## Computed surface energy and density of states near the Fermi level of films with (11-20) faces

The following table covers 18 films with (11-20) faces and gives their surface energy and density of states near the Fermi level as calculated with PBEsol in the unnamed code.

```json
[
  {"crystal": "Si5C3(11-20)", "crystal structure": "P3m1", "film": "4.8 Å", "surface energy (J/m²)": 1.64, "DOS within 0.2 eV of the Fermi level (states/eV per atom)": 0.15},
  {"crystal": "Ti3AlN4(11-20)", "crystal structure": "P3m1", "film": "4.8 Å", "surface energy (J/m²)": 1.70, "DOS within 0.2 eV of the Fermi level (states/eV per atom)": 0.36},
  {"crystal": "HfNbCN(11-20)", "crystal structure": "R3m", "film": "6.3 Å", "surface energy (J/m²)": 3.20, "DOS within 0.2 eV of the Fermi level (states/eV per atom)": 0.43},
  {"crystal": "Hf2AsP(11-20)", "crystal structure": "P6_3/mmc", "film": "3.7 Å", "surface energy (J/m²)": 1.48, "DOS within 0.2 eV of the Fermi level (states/eV per atom)": 0.49},
  {"crystal": "NbGe2(11-20)", "crystal structure": "P6_222", "film": "10.7 Å", "surface energy (J/m²)": 1.90, "DOS within 0.2 eV of the Fermi level (states/eV per atom)": 0.54},
  {"crystal": "Ta2N(11-20)", "crystal structure": "P-31m", "film": "7.9 Å", "surface energy (J/m²)": 3.48, "DOS within 0.2 eV of the Fermi level (states/eV per atom)": 0.55},
  {"crystal": "TiV3Al2C2(11-20)", "crystal structure": "P3m1", "film": "4.4 Å", "surface energy (J/m²)": 2.88, "DOS within 0.2 eV of the Fermi level (states/eV per atom)": 0.56},
  {"crystal": "Li2Mg4CoAu(11-20)", "crystal structure": "R-3m", "film": "11.3 Å", "surface energy (J/m²)": 1.01, "DOS within 0.2 eV of the Fermi level (states/eV per atom)": 0.56},
  {"crystal": "TiWPC(11-20)", "crystal structure": "R3m", "film": "7.8 Å", "surface energy (J/m²)": 2.39, "DOS within 0.2 eV of the Fermi level (states/eV per atom)": 0.59},
  {"crystal": "TaNbC(11-20)", "crystal structure": "P3m1", "film": "7.8 Å", "surface energy (J/m²)": 3.53, "DOS within 0.2 eV of the Fermi level (states/eV per atom)": 0.62},
  {"crystal": "TiAl2W3C2(11-20)", "crystal structure": "P3m1", "film": "4.5 Å", "surface energy (J/m²)": 2.84, "DOS within 0.2 eV of the Fermi level (states/eV per atom)": 0.73},
  {"crystal": "TiSe(11-20)", "crystal structure": "NiAs type", "film": "6.7 Å", "surface energy (J/m²)": 1.12, "DOS within 0.2 eV of the Fermi level (states/eV per atom)": 0.76},
  {"crystal": "TaNb2N3(11-20)", "crystal structure": "P-6m2", "film": "4.4 Å", "surface energy (J/m²)": 3.32, "DOS within 0.2 eV of the Fermi level (states/eV per atom)": 0.86},
  {"crystal": "RuW(11-20)", "crystal structure": "R-3m", "film": "4.1 Å", "surface energy (J/m²)": 3.06, "DOS within 0.2 eV of the Fermi level (states/eV per atom)": 1.01},
  {"crystal": "CoAg(11-20)", "crystal structure": "WC type", "film": "8.0 Å", "surface energy (J/m²)": 1.22, "DOS within 0.2 eV of the Fermi level (states/eV per atom)": 1.06},
  {"crystal": "CoNiPd(11-20)", "crystal structure": "P3m1", "film": "6.5 Å", "surface energy (J/m²)": 2.17, "DOS within 0.2 eV of the Fermi level (states/eV per atom)": 1.18},
  {"crystal": "CoPd(11-20)", "crystal structure": "WC type", "film": "8.0 Å", "surface energy (J/m²)": 2.10, "DOS within 0.2 eV of the Fermi level (states/eV per atom)": 1.22},
  {"crystal": "Co3Ni2Ru(11-20)", "crystal structure": "P3m1", "film": "3.8 Å", "surface energy (J/m²)": 2.91, "DOS within 0.2 eV of the Fermi level (states/eV per atom)": 1.50}
]
```

- Across the table, the density of states near the Fermi level and the surface energy vary without a clear connection.
- With a density of states near the Fermi level of 0.55 states/eV per atom for Ta2N(11-20) and 0.56 states/eV per atom for Li2Mg4CoAu(11-20), the two match closely, yet their surface energies differ clearly: 3.48 J/m² against 1.01 J/m².
- Averaged over the 5 crystals that contain cobalt, the density of states near the Fermi level is 1.10 states/eV per atom. The other crystals average 0.59 states/eV per atom.